We calculated the c-axis phonon-limited resistivity at 300 K, lattice parameter a and electron mean free path at 300 K for 6 crystals of the NiAs type that contain sulfur, using r2SCAN in the unnamed plane-wave code, and collected the results in the table that follows.

```
crystal  c-axis phonon-limited resistivity at 300 K (μΩ cm)  a (Å)  electron mean free path at 300 K (nm)
NiS                                                    28.9   3.42                                   3.16
TiS                                                    46.8   3.27                                   3.41
ScS                                                    19.7   3.62                                   5.78
LaS                                                    26.9   4.06                                   5.82
ZrS                                                    36.8   3.40                                   6.46
HfS                                                    29.6   3.33                                   8.04
```

Of all the crystals here, the lattice parameter a is largest for LaS (4.06 Å) and smallest for TiS (3.27 Å). On the whole, the higher the c-axis phonon-limited resistivity at 300 K, the smaller the lattice parameter a, as a rule rather than without fail. The tendency does not hold for every pair. LaS has the higher c-axis phonon-limited resistivity at 300 K (26.9 μΩ cm against 19.7 μΩ cm for ScS), yet its lattice parameter a of 4.06 Å is larger than that of ScS, at 3.62 Å.